Crystals that contain silicon: maximum zone-centre phonon frequencies without LO shift

Calculated maximum zone-centre phonon frequencies without LO shift of 14 crystals that contain silicon. Method PBEsol, program unnamed. Unlike the other columns, mean atomic mass follows directly from the formula.

```
crystal,structure,"max. phonon at Γ, no LO shift (cm⁻¹)",mean atomic mass (u)
NaSiSn,P4/nmm,248.94,57
LaPt2SiGe,Pmm2,346.33,126
NiPdSi4,P4/mmm,368.46,46
Co4SiGe3,R3,394.05,60
LaRh3Si2,P6/mmm,404.02,84
TaWSi2Ge2,P4/mmm,404.87,94
Si3Sn,Pm,486.53,51
NbSiC2,P6_3mc,705.49,36
Si2GeC,P3m1,706.13,35
TaMo2SiC4,P3m1,743.21,56
SnSiO4,P2_1/c,818.96,35
Si4GeC5,I-4,843.10,25
Zn4SiGeO8,I-4,876.78,35
CaMgSi2O6,C2/c,1044.23,22
```

Of all entries, CaMgSi2O6 has the highest maximum zone-centre phonon frequency without LO shift and NaSiSn the lowest maximum zone-centre phonon frequency without LO shift, with 1044.23 cm⁻¹ and 248.94 cm⁻¹. Mostly, a crystal with a higher mean atomic mass has a lower maximum zone-centre phonon frequency without LO shift.

TaWSi2Ge2 and NaSiSn go against this. TaWSi2Ge2 has the higher mean atomic mass (94 u against 57 u) but a higher maximum zone-centre phonon frequency without LO shift (404.87 cm⁻¹ against 248.94 cm⁻¹). For NaSiSn and TaMo2SiC4, mean atomic mass is nearly equal at 57 u and 56 u, yet maximum zone-centre phonon frequency without LO shift is 248.94 cm⁻¹ and 743.21 cm⁻¹.